**Calculated electron affinity and ionisation energy of films with (11-20) faces**

Below are 13 films with (11-20) faces. For each one the electron affinity and ionisation energy were calculated with rev-vdW-DF2, using CP2K. All structures were first relaxed. This was done with PBEsol.

| crystal | crystal structure | film | electron affinity (eV) | ionisation energy (eV) |
|---|---|---|---|---|
| CaScTlN2(11-20) | R3m | 5.1 Å | 2.9 | 3.93 |
| Pb3SeS2(11-20) | P-3m1 | 8.4 Å | 3.4 | 4.59 |
| SiGe3Sn2(11-20) | P3m1 | 8.4 Å, H-capped | 3.7 | 4.69 |
| NaTaO3(11-20) | R3c | 8.2 Å | 3.9 | 6.77 |
| Zn3CdHgS5(11-20) | R3m | 5.9 Å | 4.1 | 5.89 |
| Ga3AlN4(11-20) | P3m1 | 6.3 Å | 4.1 | 6.11 |
| ScAuGe(11-20) | P6_3mc | 8.6 Å | 4.3 | 4.35 |
| Cd2SeS(11-20) | R3m | 6.3 Å | 4.3 | 5.85 |
| Al2GaAs2P(11-20) | P3m1 | 7.9 Å | 4.3 | 5.49 |
| MgSnN2(11-20) | P3m1 | 3.4 Å | 4.6 | 5.85 |
| WSiC2(11-20) | R3m | 6.2 Å | 4.8 | 4.84 |
| MoSi3C4(11-20) | P3m1 | 6.2 Å | 5.0 | 5.06 |
| Al2AsP(11-20) | R3m | 5.9 Å | 5.3 | 5.61 |

The electron affinity and the ionisation energy show no clear relation in this table. Of all the crystals, Al2AsP(11-20) has the largest electron affinity. It is 5.3 eV. At the other end stands CaScTlN2(11-20), with 2.9 eV.